Table of minimum direct gaps for crystals that contain hydrogen

This table gives calculated minimum direct gaps for 10 crystals that contain hydrogen. The method is HSE06+D3(BJ), and the calculations were done in VASP 6.6.1. Before these calculations, the structures had been relaxed with rVV10. The mean atomic mass comes from the formula alone, not from the calculations.

| crystal | structure | minimum direct gap (eV) | mean atomic mass (u) |
|---|---|---|---|
| H3CBr | P2_1/c | 5.726 | 19 |
| H3CCl | P2_1/c | 6.880 | 10 |
| PbH9C3I | P2_1/m | 3.977 | 27 |
| H9C11O | P-1 | 3.085 | 7 |
| H3CI | P2_1/c | 4.453 | 28 |
| H17C20N2ClO4 | P1 | 4.132 | 9 |
| PH5C4SO4 | P-1 | 4.079 | 12 |
| H12C22SN2O2 | P-1 | 1.570 | 9 |
| SnH9C3I | P2_1/m | 4.795 | 21 |
| H15C7N2ClO4 | P1 | 6.190 | 8 |

No clear trend links the mean atomic masses to the minimum direct gaps in these data.